# Table of density of states near the Fermi level and work function for films that contain titanium

Below are 8 films that contain titanium. We calculated their density of states near the Fermi level and work function with PBE, using Quantum ESPRESSO. The structures used here come from an earlier relaxation with PBEsol, which is another method.

```
crystal	crystal structure	film	DOS within 0.2 eV of the Fermi level (states/eV per atom)	work function (eV)
TiIrSi2(001)	P2_1/m	12.0 Å	0.6	4.9
TiSi2(001)	–	7 Å, Si at the surface	0.5	4.4
TiPtSi2(100)	Pmn2_1	8.1 Å	0.5	4.4
ZrTiSi2(100)	Pmn2_1	7.4 Å	0.6	3.7
TiB(001)	Pnma	9.1 Å	0.7	3.7
ZrTi2(10-10)	P6/mmm	12.1 Å	1.4	3.5
Ti2N(110)	I4_1/amd	7.3 Å	0.9	3.3
HfTiN(100)	Pmn2_1	7.8 Å	0.8	3.3
```

- As a rule, a higher density of states near the Fermi level comes with a smaller work function. There may be exceptions.
- Take TiIrSi2(001) and TiSi2(001). The density of states near the Fermi level of TiIrSi2(001) is higher (0.6 states/eV per atom vs. 0.5 states/eV per atom), but its work function is larger (4.9 eV vs. 4.4 eV). This goes against the trend.
- Of the crystals listed, 4 contain silicon. Their work function averages 4.4 eV, against 3.5 eV for the others.